The table below summarises the substitution energy and density of states near the Fermi level of 13 oxygen-doped crystals. All values were obtained from PBEsol calculations performed in VASP.

```
crystal    crystal structure                                                             defect  substitution energy (eV)  DOS within 0.4 eV of the Fermi level (states/eV per atom)
GaIn2AsN2               Imm2                                          O-doped, cell of 30 atoms                    −2.428                                                       0.12
Si2GeC                  Pmm2                                          O-doped, cell of 32 atoms                    −3.482                                                       0.12
ScTaN2              P6_3/mmc                                          O-doped, cell of 32 atoms                    −0.804                                                       0.21
TiMoN2                 P-3m1                                          O-doped, cell of 36 atoms                    −1.668                                                       0.31
Zr2NbN3                P-3m1                                          O-doped, cell of 24 atoms                    −1.354                                                       0.36
Hf2Ti2CN3             P4/mmm                                          O-doped, cell of 32 atoms                    −3.727                                                       0.37
Hf3NbN4                Pm-3m                                          O-doped, cell of 32 atoms                    −0.982                                                       0.37
HfTi2N3               I4/mmm                                          O-doped, cell of 30 atoms                    −1.415                                                       0.38
TaNbCN                  P3m1                                          O-doped, cell of 32 atoms                    −1.280                                                       0.38
Co9S8                  Fm-3m                                          O-doped, cell of 34 atoms                     0.963                                                       0.46
Ti8CN3                 P-4m2                                          O-doped, cell of 24 atoms                    −1.552                                                       0.51
W2MoN3                 P-6m2  O-doped, +2% biaxial strain in the (0001) plane, cell of 24 atoms                     0.170                                                       0.53
TaNbC2                  Pmm2                                          O-doped, cell of 32 atoms                    −4.447                                                       0.70
```

Within this set, the substitution energy shows no evident dependence on the density of states near the Fermi level. Only neutral defects are considered, and their energies correspond to atoms being exchanged with the pure elements.